Table of volume per atom and density for crystals that contain iridium

For 12 crystals that contain iridium, the volume per atom and density were calculated at the LDA level using VASP 6.6.1. The results are collected in the following table.

```
crystal	structure	volume per atom (Å³)	density (g/cm³)
MgIrAs2	R3m	22.73	6.69
IrSn2	fluorite	20.97	11.34
CeIr3	R-3m	17.29	17.21
Co2IrSn3	Cmmm	17.17	10.74
ScIrAs	P-62m	15.89	10.87
PtIrGe2	Pmn2_1	15.50	14.27
NbIr3	Cu3Au type	14.58	19.06
PdIrSi2	Pmc2_1	14.20	10.38
Ir3Si2	P-3m1	13.95	15.07
Ti2PtIrSi4	Pm	13.83	8.93
Li6Zn2Ir6GeSn	Fmm2	13.33	11.82
Co3IrSi4	R3	11.15	8.96
```

At one end of the density range stands NbIr3 with 19.06 g/cm³. At the other end stands MgIrAs2 with 6.69 g/cm³. Plotting the volume per atom against the density for these entries gives no recognizable trend. The relation used throughout is that density equals mean atomic mass over volume per atom, where u and Å³ are converted to g/cm³ by the factor 1.6605.